### Calculated Fermi velocity, density of states near the Fermi level and net spin moment per atom of crystals of space group Cmmm that contain cobalt

So far, 7 crystals of space group Cmmm that contain cobalt have been calculated with r2SCAN in VASP 6.6.1, and their Fermi velocity, density of states near the Fermi level and net spin moment per atom are listed in the table. Relaxation of the structures had been done with PBEsol before this step. The column of mean atomic masses follows from each formula and needs no calculation.

| crystal | mean Fermi velocity (×10⁵ m/s) | DOS within 0.2 eV of the Fermi level (states/eV per atom) | mean atomic mass (u) | net moment per atom (μB) |
|---|---|---|---|---|
| CoNi3 | 3.12 | 0.98 | 58.8 | 1.01 |
| Fe2CoPt | 3.31 | 0.85 | 91.4 | 1.97 |
| Co2NiPt | 4.13 | 0.75 | 92.9 | 1.23 |
| Co2NiPd | 4.31 | 0.72 | 70.7 | 1.23 |
| CoCu | 4.53 | 0.64 | 61.2 | 0.88 |
| FeCo | 5.62 | 0.51 | 57.4 | 2.29 |
| CoAg3 | 6.72 | 0.50 | 95.6 | 0.47 |

At 6.72 ×10⁵ m/s, the Fermi velocity of CoAg3 is the highest in the set, while CoNi3 comes lowest with 3.12 ×10⁵ m/s. Ranking the crystals by density of states near the Fermi level gives the opposite sequence to ranking them by Fermi velocity.